This data set lists the distance to the site's neighbours and change in volume per atom of 11 tin-doped crystals that contain selenium, all calculated with PET-OMat-S+D3(BJ) in UPET 0.3.1.

```
crystal	crystal structure	defect	mean distance to neighbours (Å)	change in volume (%)
Ga3InTeSe3	P3m1	Sn-doped, cell of 32 atoms	2.7525	-0.13
Ga3InSe4	P3m1	Sn-doped, cell of 48 atoms	2.6360	0.03
InSe	R3m	Sn-doped, cell of 28 atoms	2.7022	0.22
Al8Se5S3	P3m1	Sn-doped, cell of 48 atoms	2.6348	0.27
Zr2HfSe6	P-31m	Sn-doped, cell of 27 atoms	2.7375	0.92
Ga2SeS	P-6m2	Sn-doped, cell of 32 atoms	2.6101	0.93
Ga4TeSe3	P3m1	Sn-doped, cell of 32 atoms	2.6502	1.18
Ga4Se3S	P3m1	Sn-doped, cell of 32 atoms	2.6205	1.36
GaIn3Se4	P3m1	Sn-doped, cell of 32 atoms	2.7333	1.49
WTeSe	P6_3mc	Sn-doped, −1.5% biaxial strain in the (0001) plane, cell of 24 atoms	2.8023	1.92
AlCdAsSe	R3m	Sn-doped, cell of 28 atoms	2.6787	2.38
```

There is no clear connection between the distance to the site's neighbours and the change in volume per atom among these crystals. The change in volume per atom ranges from -0.13 % for Sn-doped Ga3InTeSe3 to 2.38 % for Sn-doped AlCdAsSe.